Consider the following 7 crystals of three elements. Their net spin moments per atom were calculated using GPAW at the PBEsol level, and the results are given in the table. Unlike the other columns, the mean atomic mass needs no calculation beyond the formula itself.

| crystal | mean atomic mass (u) | net moment per atom (μB) |
|---|---|---|
| Mn4SiGe3 (R3) | 58 | 0.502 |
| Cr2AgTe4 (spinel) | 103 | 0.776 |
| FeSiGe (Fmmm) | 52 | 0.000 |
| TlFe3Te3 (P6_3/m) | 108 | 0.869 |
| Ca3FeN3 (P6_3/m) | 31 | 0.000 |
| MnBiO3 (R3) | 62 | 0.200 |
| Y2Mn2O7 (Fd-3m) | 36 | 0.545 |

The net spin moment per atom and the mean atomic mass broadly rise together: the crystals with a larger net spin moment per atom are, for the most part, those with a higher mean atomic mass. Compare Y2Mn2O7 with MnBiO3: Y2Mn2O7 has the larger net spin moment per atom, 0.545 μB as against 0.200 μB, and yet its mean atomic mass (36 u) is lower than that of MnBiO3 (62 u).